Calculated surface energy and mean nearest-neighbour distance of films with (10-10) faces that contain carbon

Using the unnamed code, the surface energy and mean nearest-neighbour distance of 11 films with (10-10) faces that contain carbon were calculated with PBEsol. The results are tabulated below.

```json
[
  {"crystal": "Zr3C2N(10-10)", "crystal structure": "P-31m", "film": "9.7 Å", "surface energy (J/m²)": 2.926, "mean nearest-neighbour distance (Å)": 2.206},
  {"crystal": "CdCN2(10-10)", "crystal structure": "R-3m", "film": "4.1 Å", "surface energy (J/m²)": 0.923, "mean nearest-neighbour distance (Å)": 1.472},
  {"crystal": "Ta2C(10-10)", "crystal structure": "CdI2 type", "film": "8.0 Å", "surface energy (J/m²)": 3.942, "mean nearest-neighbour distance (Å)": 2.135},
  {"crystal": "Mo3P2C(10-10)", "crystal structure": "R32", "film": "9.4 Å", "surface energy (J/m²)": 2.533, "mean nearest-neighbour distance (Å)": 2.242},
  {"crystal": "Mo2C(10-10)", "crystal structure": "P-31m", "film": "18.0 Å", "surface energy (J/m²)": 3.436, "mean nearest-neighbour distance (Å)": 2.073},
  {"crystal": "Ti2CN(10-10)", "crystal structure": "R-3m", "film": "5.2 Å", "surface energy (J/m²)": 3.897, "mean nearest-neighbour distance (Å)": 1.944},
  {"crystal": "Zr2AlC(10-10)", "crystal structure": "P6_3/mmc", "film": "11.4 Å", "surface energy (J/m²)": 2.377, "mean nearest-neighbour distance (Å)": 2.393},
  {"crystal": "Ni3C(10-10)", "crystal structure": "R-3c", "film": "3.9 Å", "surface energy (J/m²)": 2.630, "mean nearest-neighbour distance (Å)": 1.800},
  {"crystal": "V2AlC(10-10)", "crystal structure": "P6_3/mmc", "film": "7.5 Å", "surface energy (J/m²)": 3.396, "mean nearest-neighbour distance (Å)": 2.141},
  {"crystal": "Ti2GaC(10-10)", "crystal structure": "P6_3/mmc", "film": "7.9 Å", "surface energy (J/m²)": 2.754, "mean nearest-neighbour distance (Å)": 2.221},
  {"crystal": "Hf2CN(10-10)", "crystal structure": "P-3m1", "film": "5.5 Å", "surface energy (J/m²)": 2.696, "mean nearest-neighbour distance (Å)": 2.186}
]
```

The mean nearest-neighbour distance ranges from 1.472 Å for CdCN2(10-10) to 2.393 Å for Zr2AlC(10-10). No consistent tendency links the surface energy to the mean nearest-neighbour distance among the listed crystals.